Listed below are 7 crystals that contain barium, each with its band gap, transverse speed of sound and formation energy as calculated with RPBE in SIESTA 5.4.2.

| crystal | structure | band gap (eV) | transverse speed of sound (km/s) | formation energy (eV/atom) |
|---|---|---|---|---|
| Ba2AgAuBi2 | P-6m2 | 0.0 | 1.620 | -0.7740 |
| BaAgBi | P6_3/mmc | 0.0 | 1.728 | -0.7186 |
| Ba2AgAuBi2 | P-3m1 | 0.0 | 1.618 | -0.7695 |
| BaAuBi | P6_3/mmc | 0.0 | 1.548 | -0.8312 |
| Ba2Hf2S3O3 | Fmmm | 0.9 | 3.170 | -2.5808 |
| BaSrHfTiO6 | F-43m | 2.4 | 3.836 | -3.1882 |
| Ba2NbAlO6 | Fm-3m | 2.9 | 3.860 | -2.8739 |

At the top of the range in transverse speed of sound stands Ba2NbAlO6 with 3.860 km/s, while BaAuBi, with 1.548 km/s, sits at the bottom. A larger band gap is, for the most part, accompanied by a higher transverse speed of sound. The 3 crystals that contain oxygen have a mean transverse speed of sound of 3.622 km/s, the others one of 1.629 km/s.